# Films that contain tellurium, calculated mean nearest-neighbour distance and surface energy

For 15 films that contain tellurium, the mean nearest-neighbour distance and surface energy below were calculated with MACE-MPA-0 using MACE.

```
crystal	crystal structure	film	mean nearest-neighbour distance (Å)	surface energy (J/m²)
KNaTe(001)	Pnma	4.6 Å	3.16	0.24
LaSbTe(100)	P4/nmm	8.8 Å	3.08	0.64
Sn3Te2(010)	P2_1/m	4.0 Å	2.95	0.14
TlAgTe(010)	Pnma	9.9 Å	2.91	0.18
MnCdTe2(10-10)	P-3m1	11.0 Å	2.90	0.22
SnPb4Te3S2(11-20)	R-3m	8.8 Å	2.89	0.15
MgCd4Te5(100)	Imm2	7.0 Å	2.81	0.20
Ge2SnTeSe2(11-20)	P3m1	8.3 Å	2.68	0.20
NiPtTe2(10-10)	P-3m1	7.2 Å	2.64	0.27
Cd5TeSe2S2(100)	I-4m2	8.6 Å	2.61	0.25
CoCuTe4(001)	P2_1/c	12.7 Å	2.57	0.28
FeTe(11-20)	NiAs type	6.0 Å	2.55	0.65
GaCuTeSe(010)	Cc	8.3 Å	2.45	0.31
TeS3(111)	Im-3m	6.4 Å	2.43	-0.20
Zn4CdTeS4(010)	R3m	4.0 Å	2.34	0.20
```

The surface energy ranges from −0.20 J/m² for TeS3(111) to 0.65 J/m² for FeTe(11-20). Knowing the surface energy says little here about the mean nearest-neighbour distance. The 4 crystals that contain sulfur have a mean surface energy of 0.10 J/m², the others one of 0.30 J/m².